For 15 crystals that contain silicon, the minimum direct gaps were calculated with vdW-DF-C09 using SIESTA 5.4.2, and the results are collected below. Before these calculations, all structures had been relaxed with r2SCAN. Unlike the other columns, the mean atomic mass is not computed but simply read off from the formula.

| crystal | structure | minimum direct gap (eV) | mean atomic mass (u) |
|---|---|---|---|
| Ba6SiGeO10 | I-42m | 3.272 | 60.3 |
| HfSiSn2O8 | C2/m | 2.215 | 47.7 |
| HfSiO4 | I4_1/amd | 5.643 | 45.1 |
| Zr2HfSiO8 | C2/m | 2.386 | 43.1 |
| HfSiGe2O8 | C2/m | 2.234 | 40.0 |
| Si7Sn | Amm2 | 0.292 | 39.4 |
| CrSi2 | P6_222 | 0.549 | 36.1 |
| HfTi2SiO8 | C2/m | 1.812 | 35.9 |
| SiGe2SnO8 | Imm2 | 1.655 | 35.0 |
| Si7Ge | Amm2 | 0.585 | 33.7 |
| Zn4Si3GeN8 | P-4 | 3.149 | 33.2 |
| Si2GeSnO8 | P1 | 3.210 | 31.3 |
| Ti2SiSnO8 | Pmmm | 1.210 | 30.9 |
| LiInSi2O6 | C2/c | 3.854 | 27.4 |
| K3SiF7 | P4/mbm | 6.288 | 25.3 |

No clear link between the mean atomic mass and the minimum direct gap shows up in these results. The largest minimum direct gap belongs to K3SiF7, and the smallest to Si7Sn. Although the mean atomic mass is almost the same for Si7Ge and Zn4Si3GeN8, at 33.7 u and 33.2 u, the minimum direct gap differs clearly: 0.585 eV against 3.149 eV.